The table below lists 9 crystals of space group P31m that contain nitrogen with their shear modulus and lattice parameter a. All values were calculated with MACE-MPA-0 in MACE 0.3.16.

```
crystal        shear modulus (GPa)  a (Å)
Sc3Al3Ga5BN12                54.96  5.545
In6As5N                      23.68  7.317
Al3B3Sb2PN3                  44.54  5.759
ZrAlN                        51.04  5.357
In6P5N                       27.91  7.101
Mg3SiGe2P3N3                 41.13  6.173
AlIn5N6                      58.66  6.075
B6AsP2N3                     91.81  5.072
In6Sb5N                      19.55  7.749
```

The highest shear modulus in the table belongs to B6AsP2N3 (91.81 GPa). The lowest shear modulus belongs to In6Sb5N (19.55 GPa). If you compare pairs of crystals, the one with the higher shear modulus mostly has the smaller lattice parameter a. The tendency does not hold for AlIn5N6 and ZrAlN. The shear modulus of AlIn5N6 is 58.66 GPa and that of ZrAlN is 51.04 GPa, but the lattice parameter a of AlIn5N6 (6.075 Å) is larger than that of ZrAlN (5.357 Å).